**Results for sodium-doped crystals: distance to the site's neighbours and change in volume per atom**

The table lists 9 sodium-doped crystals with their distance to the site's neighbours and change in volume per atom. We calculated these values with r2SCAN+SOC, using the unnamed code.

| crystal | crystal structure | defect | mean distance to neighbours (Å) | change in volume (%) |
|---|---|---|---|---|
| AuSn | NiAs type | Na-doped, cell of 32 atoms | 2.96 | -0.434 |
| Au5Sn | R32 | Na-doped, cell of 24 atoms | 2.93 | -0.781 |
| Cu2HgSnTe4 | I-42m | Na-doped, cell of 32 atoms | 2.93 | 0.493 |
| Au | fcc | Na-doped, cell of 27 atoms | 2.90 | 0.036 |
| KNbO3 | Amm2 | Na-doped, cell of 30 atoms | 2.84 | -0.733 |
| W | bcc | Na-doped, cell of 32 atoms | 2.79 | 0.169 |
| Cu2ZnSnS4 | I-4 | Na-doped, cell of 32 atoms | 2.57 | 2.656 |
| Sc2C | CdI2 type | Na-doped, cell of 27 atoms | 2.57 | 1.312 |
| HfC | rock salt | Na-doped, cell of 32 atoms | 2.43 | 0.693 |

Crystals with a larger distance to the site's neighbours tend to have a smaller change in volume per atom. The trend is not strict. Na-doped Cu2HgSnTe4 and Na-doped KNbO3 run against this trend. Na-doped Cu2HgSnTe4 has the larger distance to the site's neighbours (2.93 Å against 2.84 Å). Yet its change in volume per atom is larger (0.493 % against -0.733 %).